## Density of states near the Fermi level and defect formation energy calculated for point defects in crystals that contain germanium

The table lists the density of states near the Fermi level and defect formation energy of 9 point defects in crystals that contain germanium, calculated with PBE in GPAW.

```
crystal      crystal structure                                                defect  DOS within 0.4 eV of the Fermi level (states/eV per atom)  defect formation energy (eV)
Si3Ge4C                   P3m1            Si vacancy (site 1 of 3), cell of 31 atoms                                                      0.151                           1.8
Si2Ge3C3                  P3m1            Ge vacancy (site 2 of 3), cell of 31 atoms                                                      0.143                          -2.0
Ti8Si7Ge                  P2/m     Ge-on-Si antisite (site 2 of 5), cell of 32 atoms                                                      0.623                           0.2
WGe2                    I4/mmm                          Ge vacancy, cell of 26 atoms                                                      0.386                           1.3
Ti3Co3Si2Ge              P-62m                   Ti-on-Si antisite, cell of 27 atoms                                                      0.708                           2.7
Ge                         R-3                      C interstitial, cell of 33 atoms                                                      0.199                           2.6
Si2GeC                    P3m1      C-on-Si antisite (3-fold site), cell of 36 atoms                                                      0.237                           4.5
Ti2Si3Ge                    C2  Ti vacancy (next to 3 Ge and 7 Si), cell of 35 atoms                                                      0.416                           3.6
Si4GeSn2C5                  Pm            Sn vacancy (site 2 of 2), cell of 23 atoms                                                      0.159                           3.4
```

Of the crystals listed, the Ti-on-Si antisite in Ti3Co3Si2Ge has the highest density of states near the Fermi level (0.708 states/eV per atom) and the Ge vacancy in Si2Ge3C3 the lowest (0.143 states/eV per atom). For these crystals, the density of states near the Fermi level and the defect formation energy appear unrelated. Averaged over the 3 crystals that contain titanium, the density of states near the Fermi level is 0.582 states/eV per atom, compared with 0.212 states/eV per atom for the rest. Only neutral defects are considered, and their energies assume exchange of atoms with the pure elements.